## Volume per atom and formation energy of crystals of three elements

Here are 9 crystals of three elements, each with its volume per atom and formation energy. The numbers come from calculations with WC, run in SIESTA.

```
crystal  structure  volume per atom (Å³)  formation energy (eV/atom)
GaInBi2       R-3m                  28.2                       0.075
CuAuTe2       R-3m                  21.8                       0.133
B5Sb4As        R3m                  17.4                       0.312
SnPF         P-6m2                  16.4                      -0.626
GaAlN2          Cm                  11.0                      -1.196
TiCuO2        R-3m                  11.0                      -2.080
HfNb2N3       P2/m                  10.9                      -1.642
TiVO4         Pnc2                   9.9                      -2.861
TiMo3N4       P2/m                   9.8                      -1.127
```

The formation energy and the volume per atom mostly move together. A higher formation energy usually comes with a larger volume per atom. TiMo3N4 and TiCuO2 go against this tendency. TiMo3N4 has the higher formation energy, -1.127 eV/atom against -2.080 eV/atom. Yet its volume per atom is smaller, 9.8 Å³ against 11.0 Å³. B5Sb4As and GaInBi2 likewise do not fit. The formation energy of B5Sb4As (0.312 eV/atom) is higher than that of GaInBi2 (0.075 eV/atom). The volume per atom of B5Sb4As (17.4 Å³) is nevertheless smaller than that of GaInBi2 (28.2 Å³). Crystals that contain titanium number 3 here. They have a mean volume per atom of 10.2 Å³, while the others have one of 17.6 Å³.